# Calculated work function, mean nearest-neighbour distance, density of states near the Fermi level and surface energy for films with (010) faces that contain germanium

Below are the work function, mean nearest-neighbour distance, density of states near the Fermi level and surface energy of 8 films with (010) faces that contain germanium. The calculations used PBE as implemented in Quantum ESPRESSO.

\begin{tabular}{lrrrrrr}
\hline
crystal & crystal structure & film & work function (eV) & mean nearest-neighbour distance (Å) & DOS within 0.2 eV of the Fermi level (states/eV per atom) & surface energy (J/m²) \\
\hline
Pt2SiGe(010) & P2\_1/m & 3.7 Å & 4.8 & 2.4468 & 0.633 & 0.9 \\
CoNiSiGe(010) & Pmn2\_1 & 10.6 Å & 4.7 & 2.3217 & 0.789 & 2.0 \\
VMoGe4(010) & P2\_1/m & 6.9 Å & 4.5 & 2.5508 & 0.750 & 1.6 \\
TiSiGe(010) & Imm2 & 7.0 Å & 4.3 & 2.6553 & 0.587 & 1.6 \\
MoSiGe(010) & P2\_1/m & 6.8 Å & 4.6 & 2.5132 & 0.369 & 1.9 \\
W3SiGe5(010) & Fmm2 & 21.2 Å & 4.3 & 2.6217 & 0.495 & 1.6 \\
SrZrAl2Ge2(010) & Imm2 & 4.2 Å & 3.4 & 2.6701 & 0.669 & 0.8 \\
ZrGe(010) & Pnma & 3.9 Å & 3.9 & 2.6903 & 0.739 & 1.5 \\
\hline
\end{tabular}

Crystals with a larger mean nearest-neighbour distance mostly have a smaller work function. The tendency does not hold for Pt2SiGe(010) and CoNiSiGe(010). Although Pt2SiGe(010) has a larger mean nearest-neighbour distance (2.4468 Å against 2.3217 Å), its work function of 4.8 eV is larger than the 4.7 eV of CoNiSiGe(010). ZrGe(010) has the largest mean nearest-neighbour distance in the table, 2.6903 Å, and CoNiSiGe(010) has the smallest mean nearest-neighbour distance, 2.3217 Å.